## Reading a table of elastic constant C11, transverse speed of sound and minimum optical phonon frequency for crystals that contain yttrium

We calculated the elastic constant C11, transverse speed of sound and minimum optical phonon frequency of 10 crystals that contain yttrium with SevenNet-0, running the calculations in SevenNet. The table gathers the results.

| crystal | C11 (GPa) | transverse speed of sound (km/s) | min. optical phonon at Γ (cm⁻¹) |
|---|---|---|---|
| YScAl2As4 (I4/mmm) | 170.2 | 2.40 | -66.7 |
| Y2CoSn8 (P4/mmm) | 76.8 | 1.12 | 19.9 |
| YPbPS (P4/mmm) | 123.2 | 2.22 | 39.7 |
| Ce2YO3 (P-3m1) | 242.5 | 2.81 | 97.3 |
| YScInN3 (P3m1) | 262.1 | 3.36 | 101.5 |
| YRuBi (half-Heusler) | 128.0 | 1.69 | 120.5 |
| Y2O3 (P-3m1) | 230.9 | 2.63 | 124.4 |
| YTaSi2O8 (I-4m2) | 362.9 | 3.88 | 127.1 |
| YScN2 (P4/nmm) | 315.8 | 4.46 | 131.4 |
| Y2O3 (R-3c) | 243.3 | 3.42 | 135.5 |

Scanning the elastic constant C11 column, you will find the largest value for YTaSi2O8, at 362.9 GPa, and the smallest for Y2CoSn8, at 76.8 GPa. There is a tendency here, though not a strict law. A higher transverse speed of sound generally goes with a higher elastic constant C11. Not every pair follows this rule. YPbPS has a higher transverse speed of sound than YRuBi (2.22 km/s against 1.69 km/s), yet its elastic constant C11 is lower: 123.2 GPa against 128.0 GPa. Group the crystals by whether they contain oxygen. The 4 that do have a mean elastic constant C11 of 269.9 GPa, the others one of 179.3 GPa.

Newcomers are often puzzled by negative phonon frequencies in tables like this one. By convention, a negative entry marks an imaginary frequency, and an imaginary frequency tells us the structure cannot be stable in this form.